Density of states near the Fermi level and energy above the bulk of sheets that contain zirconium

For 13 sheets that contain zirconium the table gives density of states near the Fermi level and energy above the bulk, each value calculated at the PBE+D3(BJ) level with VASP 6.6.1.

| crystal | form | DOS within 0.2 eV of the Fermi level (states/eV per atom) | energy above the bulk (J/m²) |
|---|---|---|---|
| LaZrBr2 | single layer | 1.1 | 0.330 |
| ZrTiBr2 | 3 layers | 0.6 | 0.383 |
| ZrHfVTe6 | single layer | 0.6 | 0.552 |
| ZrHfNbTe6 | single layer | 0.5 | 0.603 |
| ZrPbPBr | single layer | 0.4 | 0.423 |
| ZrTaS4 | 4 layers | 0.4 | 0.555 |
| Zr2HfSnTe8 | 2 layers | 0.3 | 0.506 |
| ZrHfTaS6 | 2 layers | 0.3 | 0.485 |
| ZrHf2TaSe8 | single layer | 0.3 | 0.479 |
| ZrPtTeSe3 | 2 layers | 0.3 | 0.457 |
| Zr2TeSe3 | single layer | 0.2 | 0.456 |
| ZrPdWS6 | 2 layers | 0.2 | 0.583 |
| ZrTiP2Cl2 | single layer | 0.1 | 0.321 |

- ZrHfNbTe6 comes out with the highest energy above the bulk in the table, 0.603 J/m², while ZrTiP2Cl2 has the lowest, 0.321 J/m².
- Knowing the energy above the bulk of a crystal here doesn't tell you much about its density of states near the Fermi level, since the two aren't related in any obvious way.
- The 3 crystals that contain bromine have a mean energy above the bulk of 0.379 J/m², while the others average 0.500 J/m².